Point defects in crystals that contain tin: gap between filled and empty levels and defect formation energy

All values in this table were calculated with r2SCAN, using GPAW. It covers the gap between filled and empty levels and defect formation energy of 11 point defects in crystals that contain tin.

| crystal | crystal structure | defect | gap between filled and empty levels (eV) | defect formation energy (eV) |
|---|---|---|---|---|
| TiSn3S8 | R-3m | Sn vacancy, cell of 23 atoms | 1.2 | 2.383 |
| Si5Ge3Sn2 | Cm | Si vacancy (site 1 of 5), cell of 29 atoms | 0.0 | 2.617 |
| PbSnS2 | Amm2 | Pb-on-S antisite (5-fold site), cell of 24 atoms | 0.0 | 2.828 |
| PtSnSeS3 | Ima2 | Se-on-S antisite (next to 2 Pt and 1 Sn), cell of 24 atoms | 0.6 | 0.088 |
| SiGe7Sn4 | P3m1 | Sn vacancy (site 2 of 4), cell of 35 atoms | 0.0 | 2.440 |
| SiGeSn2O8 | C2/m | Ge-on-Sn antisite, cell of 36 atoms | 2.1 | 0.154 |
| Hf2Sn2TeS7 | Cm | Te interstitial, cell of 25 atoms | 0.0 | 1.602 |
| Cd6SnO8 | Fm-3m | O vacancy (5-fold site), cell of 29 atoms | 0.0 | 3.769 |
| Sn2SeS3 | Imm2 | S vacancy (site 1 of 3), cell of 23 atoms | 0.0 | 2.253 |
| SiGe4SnN8 | C2/m | Sn-on-Ge antisite (4-fold site), cell of 28 atoms | 2.0 | 0.619 |
| Si3SnO8 | Cmmm | H interstitial, cell of 25 atoms | 0.0 | 3.785 |

Crystals with a larger gap between filled and empty levels generally had a lower defect formation energy. The trend did not hold for the Sn vacancy in TiSn3S8 compared with the Te interstitial in Hf2Sn2TeS7. Although the Sn vacancy in TiSn3S8 had the larger gap between filled and empty levels (1.2 eV versus 0.0 eV), its defect formation energy (2.383 eV) was higher than that of the Te interstitial in Hf2Sn2TeS7 (1.602 eV). The highest defect formation energy in the table belonged to the H interstitial in Si3SnO8, at 3.785 eV, and the lowest to the Se-on-S antisite in PtSnSeS3, at 0.088 eV.

All defects were neutral, and their energies referred to atoms exchanged with the pure elements.